**Crystals of space group Pc: density and volume per atom**

Here are 9 crystals of space group Pc with their density and volume per atom. The values come from PET-OMat-S calculations run in UPET. Mean atomic mass is listed for reference. It follows from the formula.

| crystal | density (g/cm³) | volume per atom (Å³) | mean atomic mass (u) |
|---|---|---|---|
| ZrTiO4 | 5.0 | 11.219 | 33.8 |
| MgZn3O4 | 4.8 | 12.358 | 35.6 |
| ZrSnO4 | 6.2 | 12.196 | 45.7 |
| AlIn3N4 | 6.1 | 14.533 | 53.4 |
| Ga4As3P | 4.8 | 23.039 | 66.8 |
| Nb2AsP | 7.1 | 17.026 | 72.9 |
| Nb4SbAsP2 | 7.3 | 17.947 | 78.8 |
| Ag4TeSe | 7.9 | 22.345 | 106.3 |
| Cd3HgSe4 | 5.9 | 30.141 | 106.7 |

Of all the crystals here, ZrTiO4 has the smallest volume per atom, 11.219 Å³, and Cd3HgSe4 the largest, 30.141 Å³. Volume per atom and mean atomic mass tend to move together here. The crystals with a larger volume per atom mostly show a higher mean atomic mass. This does not hold for Ga4As3P and Nb4SbAsP2, though: the volume per atom of Ga4As3P is larger (23.039 Å³ compared with 17.947 Å³), yet its mean atomic mass is lower than that of Nb4SbAsP2 (66.8 u compared with 78.8 u). Mean volume per atom: 11.924 Å³ for the 3 crystals that contain oxygen, 20.838 Å³ for all others.